This table holds calculated minimum direct gap and density for 6 crystals that contain aluminium. The calculations were done in VASP 6.6.1 at the LDA level.

```
crystal   structure  minimum direct gap (eV)  density (g/cm³)
Al2GaN3      I4/mmm                     3.58            5.401
Al3BSb4       P-4m2                     0.17            4.655
Al2GaAs3       P3m1                     1.09            4.312
AlGa3Sb4       Amm2                     0.21            5.352
YAlGaN3        P3m1                     1.35            6.040
AlGa2N3       P-3m1                     2.66            6.535
```

No crystal in the table exceeds the density of AlGa2N3, which is 6.535 g/cm³, and none falls below that of Al2GaAs3, which is 4.312 g/cm³. As a rule, the minimum direct gap is larger where the density is higher, though the rule is not strict. The tendency does not hold for Al3BSb4 and Al2GaAs3. With 4.655 g/cm³ against 4.312 g/cm³, Al3BSb4 has the higher density, but with 0.17 eV against 1.09 eV, its minimum direct gap is smaller. Al2GaN3 and AlGa3Sb4 have nearly the same density (5.401 g/cm³ and 5.352 g/cm³) but clearly different minimum direct gap (3.58 eV and 0.21 eV). The 3 crystals that contain nitrogen have a mean density of 5.992 g/cm³. For the others, the mean is 4.773 g/cm³.